For 7 crystals of space group P4/nbm, Debye temperature, lattice parameter a and shear modulus were calculated with MACE-MPA-0, using MACE. The results are tabulated below.

```
crystal  elastic Debye temperature (K)  a (Å)  shear modulus (GPa)
CsErSe4                         187.30  6.239                 17.5
LaSi6                           327.89  5.649                 26.4
LaIn6                           146.05  6.669                 12.2
ZrGeO4                          527.51  5.180                 70.9
LaAl6                           318.90  5.965                 23.6
CsErS4                          236.43  5.921                 20.3
HfGeO4                          470.46  5.120                 79.0
```

A larger lattice parameter a generally goes with a lower shear modulus, though not in every case. The tendency does not hold for LaAl6 and CsErS4. Despite a larger lattice parameter a (5.965 Å against 5.921 Å), LaAl6 has a higher shear modulus, 23.6 GPa against 20.3 GPa.